We calculated Fermi velocity and density of states near the Fermi level for 9 crystals that contain tungsten with vdW-DF-C09, using SIESTA, and put the results in the table below. The atomic positions and cells were relaxed with PBEsol first. The mean atomic mass is fixed by the formula alone and isn't an output of the calculations.

```
crystal,structure,mean Fermi velocity (×10⁵ m/s),mean atomic mass (u),DOS within 0.2 eV of the Fermi level (states/eV per atom)
TaW3,Cmmm,7.613,183,0.370
Al2CoW,P4/mmm,4.112,74,0.533
FeW3,R-3m,4.618,152,0.778
CoNi2W,F-43m,2.032,90,1.118
ReW3,R-3m,6.652,184,0.706
VWC2,R-3m,5.738,65,0.515
TaWC2,R-3m,7.517,97,0.370
W3Mo,R-3m,7.837,162,0.496
TiWC2,R-3m,6.019,64,0.310
```

Of all the crystals listed, W3Mo comes out with the highest Fermi velocity, 7.837 ×10⁵ m/s, while CoNi2W has the lowest, 2.032 ×10⁵ m/s. Fermi velocity and density of states near the Fermi level mostly pull in opposite directions in this table.

It doesn't hold for W3Mo compared with TiWC2. Its Fermi velocity is higher (7.837 ×10⁵ m/s against 6.019 ×10⁵ m/s), yet its density of states near the Fermi level, at 0.496 states/eV per atom, is higher than that of TiWC2, at 0.310 states/eV per atom. There's a further exception with VWC2 and ReW3. The Fermi velocity of ReW3 (6.652 ×10⁵ m/s) is higher than that of VWC2 (5.738 ×10⁵ m/s), and yet the density of states near the Fermi level of ReW3, 0.706 states/eV per atom, is higher than that of VWC2, 0.515 states/eV per atom.